### Summary of maximum gap near the Fermi level and maximum atomic spin moment for nitrogen vacancies in crystals that contain nitrogen

The following table summarises maximum gap near the Fermi level and maximum atomic spin moment for 19 nitrogen vacancies in crystals that contain nitrogen. The values were computed in GPAW 26.7.0 at the PBE level.

```
crystal      crystal structure                                                              defect  max. gap near the Fermi level (eV)  max. spin moment of an atom (μB)
Si4GeSnN8                   Pm                           N vacancy (site 1 of 8), cell of 27 atoms                                 0.9                              0.11
Ge3N4                   P6_3/m                           N vacancy (site 1 of 2), cell of 41 atoms                                 1.3                              0.07
AlN                   wurtzite                                         N vacancy, cell of 47 atoms                                 2.9                              0.11
ScAl3N4                   Pmm2                 N vacancy (next to 3 Al and 1 Sc), cell of 31 atoms                                 1.4                              0.15
Zn2SiGeN4                   Pc                           N vacancy (site 2 of 4), cell of 31 atoms                                 1.5                              0.14
BN                       I-4m2  N vacancy, −2% biaxial strain in the (001) plane, cell of 31 atoms                                 2.8                              0.05
Cs2CdFeC6N6              Fm-3m                                         N vacancy, cell of 31 atoms                                 1.8                              0.25
Ge2N2O                  Cmc2_1                                         N vacancy, cell of 29 atoms                                 1.2                              0.11
Si5GeN8                     Pm                           N vacancy (site 2 of 8), cell of 27 atoms                                 1.4                              0.22
Si2GeN4                     Cc                           N vacancy (site 3 of 4), cell of 27 atoms                                 1.2                              0.21
NiN2O6                    Pa-3                                         N vacancy, cell of 35 atoms                                 0.5                              1.62
ScAl2In3N6                P3m1                 N vacancy (next to 1 In and 3 Sc), cell of 35 atoms                                 0.7                              0.09
AlB5N6                    P31m                           N vacancy (site 1 of 3), cell of 35 atoms                                 2.2                              0.12
SiGe5N8                    I-4                          N vacancy (next to 3 Ge), cell of 27 atoms                                 0.6                              0.15
Si2N2O                  Cmc2_1                                         N vacancy, cell of 29 atoms                                 1.8                              0.18
Si3Ge3N8                    Pm                           N vacancy (site 2 of 8), cell of 27 atoms                                 1.1                              0.14
AlB2N3                      Cm                           N vacancy (next to 2 B), cell of 29 atoms                                 0.7                              0.07
ScAlInN3                  P3m1                 N vacancy (next to 3 In and 3 Sc), cell of 23 atoms                                 1.2                              0.12
Si3N4                     P31c                           N vacancy (site 2 of 4), cell of 27 atoms                                 2.4                              0.11
```

Values of the maximum gap near the Fermi level range from 0.5 eV for the N vacancy in NiN2O6 to 2.9 eV for the N vacancy in AlN. No clear relation between the maximum gap near the Fermi level and the maximum atomic spin moment is found in this table.